**Results for nickel-doped crystals: change in volume per atom, distance to the site's neighbours and maximum atomic spin moment**

The table lists the change in volume per atom, distance to the site's neighbours and maximum atomic spin moment of 8 nickel-doped crystals, calculated with PBE in VASP 6.6.1.

| crystal | crystal structure | defect | change in volume (%) | mean distance to neighbours (Å) | max. spin moment of an atom (μB) |
|---|---|---|---|---|---|
| FePd | R-3m | Ni-doped, cell of 32 atoms | −1.090 | 2.65 | 2.9 |
| FeCo | CsCl type | Ni-doped, cell of 32 atoms | 0.043 | 2.48 | 2.8 |
| AlFe3 | Fm-3m | Ni-doped, cell of 32 atoms | −0.121 | 2.48 | 2.4 |
| MgZn3O4 | P-4m2 | Ni-doped, cell of 32 atoms | −0.271 | 1.98 | 1.5 |
| MgZnO2 | P3m1 | Ni-doped, cell of 36 atoms | −0.238 | 1.99 | 1.5 |
| HfV2MoO8 | Cmmm | Ni-doped, cell of 24 atoms | −0.196 | 2.07 | 1.3 |
| Li2TaNbO6 | R3 | Ni-doped, cell of 40 atoms | 0.329 | 2.16 | 1.1 |
| NaCuSe | Cmme | Ni-doped, +0.8% biaxial strain in the (110) plane, cell of 24 atoms | −0.394 | 2.84 | 0.7 |

A comparison of the distance to the site's neighbours with the change in volume per atom revealed no systematic connection for these crystals. For the 4 crystals that contain oxygen, the distance to the site's neighbours averaged 2.05 Å. The other crystals averaged 2.61 Å.